Below are the Poisson's ratio, elastic constant C12, estimated Vickers hardness and maximum zone-centre phonon frequency without LO shift of 9 crystals that contain indium. They were calculated, not measured. The method was PET-OMAD-S, and the program was UPET.

| crystal | structure | Poisson's ratio | C12 (GPa) | estimated Vickers hardness (GPa) | max. phonon at Γ, no LO shift (cm⁻¹) |
|---|---|---|---|---|---|
| Al2GaInN4 | P-42m | 0.285 | 131 | 13 | 668 |
| AlIn2AsN2 | I-4m2 | 0.383 | 95 | 4 | 552 |
| In3AsPN | P3m1 | 0.329 | 50 | 4 | 482 |
| In2BSb3 | I-4m2 | 0.321 | 32 | 3 | 466 |
| Al4InP5 | R3m | 0.288 | 53 | 6 | 462 |
| AlGaIn4Sb6 | P3m1 | 0.290 | 32 | 3 | 299 |
| Ga2In5As7 | R3m | 0.289 | 34 | 4 | 250 |
| Ga2InAs3 | I-4m2 | 0.282 | 25 | 5 | 246 |
| Ga2InSb3 | I-4m2 | 0.283 | 18 | 3 | 206 |

Al2GaInN4 has the highest maximum zone-centre phonon frequency without LO shift of the table, 668 cm⁻¹. Ga2InSb3 has the lowest, 206 cm⁻¹. The table shows a tendency. A higher maximum zone-centre phonon frequency without LO shift usually comes with a higher elastic constant C12. Compare In2BSb3 with Ga2In5As7. In2BSb3 has the higher maximum zone-centre phonon frequency without LO shift of the two, 466 cm⁻¹ against 250 cm⁻¹. Its elastic constant C12 is still lower, 32 GPa against 34 GPa. This pair is an exception.